### Work function, net spin moment per atom and surface energy of films with (0001) faces

The table gives calculated values for 14 films with (0001) faces. It shows the work function, net spin moment per atom and surface energy. We used PBEsol in Quantum ESPRESSO for all of them.

```
crystal	crystal structure	film	work function (eV)	net moment per atom (μB)	surface energy (J/m²)
VSi2(0001)	P6_422	10.5 Å	4.21	0.187	2.4
VGaSb(0001)	P3_112	11.6 Å	4.24	0.207	1.2
TaCo3(0001)	R-3m	16.4 Å	5.04	0.259	3.0
TiNiO3(0001)	R-3	18.1 Å	6.71	0.389	1.5
VAlO3(0001)	R-3	13.6 Å	3.45	0.400	1.7
NiPt2(0001)	CdI2 type	12.9 Å	5.54	0.517	1.4
Mn3Ge(0001)	P6_3/mmc	4.1 Å	4.84	0.660	2.0
Ni(0001)	hcp	22.1 Å	5.22	0.672	2.2
Fe2O3(0001)	R-3c	6.6 Å	4.03	0.933	1.3
LiFe6Ge4(0001)	R-3m	12.7 Å	4.90	0.945	1.7
Co3Si(0001)	P6_3/mmc	3.9 Å	4.94	1.022	2.1
CrSn2(0001)	P6_422	5.0 Å	4.17	1.302	0.6
Co(0001)	hcp	15.9 Å	5.15	1.662	2.5
Fe2Ni(0001)	CdI2 type	9.7 Å	4.09	2.066	2.6
```

In the table, the net spin moment per atom ranges from 0.187 μB for VSi2(0001) to 2.066 μB for Fe2Ni(0001). So Fe2Ni(0001) has the largest net spin moment per atom and VSi2(0001) the smallest net spin moment per atom. The work function does not tell us much about the net spin moment per atom in this table. There is no clear pattern.